Crystals of space group Immm that contain nitrogen and their lattice parameter a and lattice parameter b

For 8 crystals of space group Immm that contain nitrogen we calculated the lattice parameter a and lattice parameter b with SevenNet-0+D3(BJ) in SevenNet, and the table collects those values.

| crystal | a (Å) | b (Å) |
|---|---|---|
| Sc2GaN3 | 3.111 | 4.44 |
| Sc6AlN7 | 3.107 | 4.45 |
| Ga2InN3 | 3.087 | 4.49 |
| Sc6InN7 | 3.185 | 4.50 |
| Sc4InN5 | 3.195 | 4.52 |
| Sc2InN3 | 3.208 | 4.55 |
| Lu2InN3 | 3.346 | 4.71 |
| Y2InN3 | 3.434 | 4.81 |

So lattice parameter b and lattice parameter a tend to rise together, and a larger lattice parameter b generally means a larger lattice parameter a. Not every crystal fits, though. Ga2InN3 has a lattice parameter b of 4.49 Å against 4.44 Å for Sc2GaN3, but its lattice parameter a, at 3.087 Å, is smaller than the 3.111 Å of Sc2GaN3. The lattice parameter b spans from 4.44 Å for Sc2GaN3 up to 4.81 Å for Y2InN3.